Below we give the mean nearest-neighbour distance and formation energy for 14 crystals that contain antimony, as calculated with PBEsol in GPAW 26.7.0. We derive the mean atomic mass from each formula, independently of the calculations.

```
crystal              mean atomic mass (u)  mean nearest-neighbour distance (Å)  formation energy (eV/atom)
WSb2 (Pnnm)                         142.5                               2.7397                        0.35
InBiSb2 (P-4m2)                     141.8                               2.8868                        0.17
InSbTe4 (Cmmm)                      124.5                               2.9099                        0.15
In4Sb3P (P-4m2)                     106.9                               2.7274                       −0.09
CuSnSb2 (Heusler)                   106.4                               3.0844                        0.32
AlIn7Sb5As3 (P3m1)                  104.0                               2.6885                       −0.10
AlGa3In2Sb6 (Pmm2)                   99.7                               2.6815                       −0.10
ScGe2SbTe2 (P4mm)                    94.5                               2.8939                       −0.36
InNi2Sb (P4/mmm)                     88.5                               2.7285                        0.00
Ca3Ag3Sb2As (P-62m)                  84.7                               2.8689                       −0.73
AlInSbAs (Pm)                        84.6                               2.5717                       −0.17
BiSbO4 (P2_1/c)                      65.8                               1.9867                       −1.33
LaFeSb2O6 (R3)                       53.4                               2.0473                       −1.71
Al2SbP (R-3m)                        51.7                               2.6117                       −0.17
```

The formation energy ranges from −1.71 eV/atom for LaFeSb2O6 to 0.35 eV/atom for WSb2. A higher mean atomic mass mostly goes with a higher formation energy in this set. The trend does not hold for AlIn7Sb5As3 and InNi2Sb. Although the mean atomic mass of AlIn7Sb5As3 is higher (104.0 u against 88.5 u), its formation energy is lower (−0.10 eV/atom against 0.00 eV/atom). Ca3Ag3Sb2As and Al2SbP form another exception. Ca3Ag3Sb2As has the higher mean atomic mass (84.7 u versus 51.7 u), yet its formation energy is lower (−0.73 eV/atom versus −0.17 eV/atom).